Here are calculated values for 8 crystals that contain caesium, covering band gap and minimum optical phonon frequency, obtained with PBEsol using VASP 6.6.1. The mean atomic mass is included for reference and follows from the formula, not from any calculation.

```
crystal            band gap (eV)  min. optical phonon at Γ (cm⁻¹)  mean atomic mass (u)
CsNa2CuSe2 (P4mm)          0.397                            -52.3                    67
Cs2HgSe2 (Pbam)            1.863                             27.7                   125
CsSn (Cmcm)                0.000                             32.6                   126
CsAuCl3 (I4/mmm)           0.546                             37.6                    87
CsCd4P3 (P4/mmm)           0.433                             38.4                    84
CsYTe2 (R-3m)              1.107                             53.4                   119
Cs2BrCl (Heusler)          4.788                             59.2                    95
Cs2CdSe2O6 (R-3m)          3.743                             62.9                    57
```

Crystals with a higher minimum optical phonon frequency tend to have a larger band gap as well, though the trend is not strict. The trend breaks for CsCd4P3 relative to Cs2HgSe2, where a higher minimum optical phonon frequency (38.4 cm⁻¹ rather than 27.7 cm⁻¹) comes with a band gap that is smaller, namely 0.433 eV rather than 1.863 eV. The band gap is largest for Cs2BrCl, at 4.788 eV, and smallest for CsSn, at 0.000 eV. As is usual for PBEsol, the calculated band gaps are likely smaller than the measured ones. In the phonon table, any negative frequency should be read as an imaginary one. An imaginary frequency means the structure is not stable in this form.